## The Poisson's ratio, effective electron mass, elastic constant C44 and Young's modulus of crystals that contain tin from calculation

I calculated the Poisson's ratio, effective electron mass, elastic constant C44 and Young's modulus of 8 crystals that contain tin with r2SCAN+rVV10, using VASP, and collect the results in the table below.

```
crystal,Poisson's ratio,electron mass (mₑ),C44 (GPa),Young's modulus (GPa)
Si7Sn (I-42m),0.225,0.3,72.6,147.8
SnSe2 (CdI2 type),0.247,0.3,9.0,49.3
SiSnC2 (P-6m2),0.291,0.3,7.0,99.7
SnPbI4 (R-3m),0.287,0.4,6.0,18.2
SnPbBr4 (R-3m),0.319,0.5,6.8,18.1
PtSnS4 (P3m1),0.246,0.5,10.7,65.5
Ge3SnO6 (R3),0.288,1.3,7.2,68.2
Si3SnO6 (R3),0.293,1.4,6.0,80.5
```

The mean elastic constant C44 is 28.5 GPa among the 3 crystals that contain silicon and 7.9 GPa among those that do not. On the whole, the elastic constant C44 falls as the Poisson's ratio rises: where the Poisson's ratio is higher, the elastic constant C44 is mostly lower. This does not hold for SiSnC2 and SnPbI4. Although SiSnC2 has the higher Poisson's ratio (0.291 against 0.287), its elastic constant C44 (7.0 GPa) is higher than that of SnPbI4 (6.0 GPa).